## Calculated work function and surface energy of films with (10-11) faces

For 8 films with (10-11) faces, I computed the work function and surface energy with CP2K at the PBE level, and the results are collected in the following table.

```json
[
  {"crystal": "Mo2N(10-11)", "crystal structure": "R-3m", "film": "9.8 Å", "work function (eV)": 3.98, "surface energy (J/m²)": 2.28},
  {"crystal": "Hf2P2S(10-11)", "crystal structure": "P-3m1", "film": "12.4 Å", "work function (eV)": 4.94, "surface energy (J/m²)": -0.27},
  {"crystal": "IrRu(10-11)", "crystal structure": "R-3m", "film": "7.0 Å", "work function (eV)": 5.12, "surface energy (J/m²)": 2.72},
  {"crystal": "GeSb2Te4(10-11)", "crystal structure": "R-3m", "film": "7.5 Å", "work function (eV)": 4.91, "surface energy (J/m²)": 0.24},
  {"crystal": "Sn4As3(10-11)", "crystal structure": "R-3m", "film": "3.6 Å", "work function (eV)": 4.42, "surface energy (J/m²)": 0.50},
  {"crystal": "Ni3S2(10-11)", "crystal structure": "R32", "film": "12.2 Å", "work function (eV)": 4.65, "surface energy (J/m²)": 0.68},
  {"crystal": "Bi(10-11)", "crystal structure": "R-3m", "film": "15.1 Å", "work function (eV)": 4.30, "surface energy (J/m²)": 0.29},
  {"crystal": "Al4Cd(10-11)", "crystal structure": "R-3m", "film": "7.5 Å", "work function (eV)": 4.07, "surface energy (J/m²)": 0.68}
]
```

At 5.12 eV, the work function of IrRu(10-11) is the largest in the set. The smallest work function belongs to Mo2N(10-11), with 3.98 eV. Sorting the crystals by surface energy does not bring their work functions into any recognizable pattern.